Crystals of space group P4/mmm that contain tungsten and their calculated elastic constant C12 and Young's modulus

For 7 crystals of space group P4/mmm that contain tungsten, the elastic constant C12 and Young's modulus were obtained from PET-OMat-S calculations in UPET and are collected in the following table.

```
crystal  C12 (GPa)  Young's modulus (GPa)
WSO6         25.25                    272
WSeO6        10.75                    267
Ta3W        184.76                    114
ReW3        195.09                    356
Ga5PtW2     168.18                    120
Ti2AlW      122.85                    181
WTeO6        -4.69                    317
```

Among the crystals considered, ReW3 has the highest elastic constant C12, at 195.09 GPa, while the lowest elastic constant C12, -4.69 GPa, is obtained for WTeO6. No clear relation between the Young's modulus and the elastic constant C12 is apparent in this table. For the 3 crystals that contain oxygen, the elastic constant C12 averages 10.44 GPa, against 167.72 GPa for all other entries. The elastic constant C12 falls consistently along the series WSO6 25.25 GPa, WSeO6 10.75 GPa, WTeO6 -4.69 GPa, in which one element is exchanged for the one below it in the same group.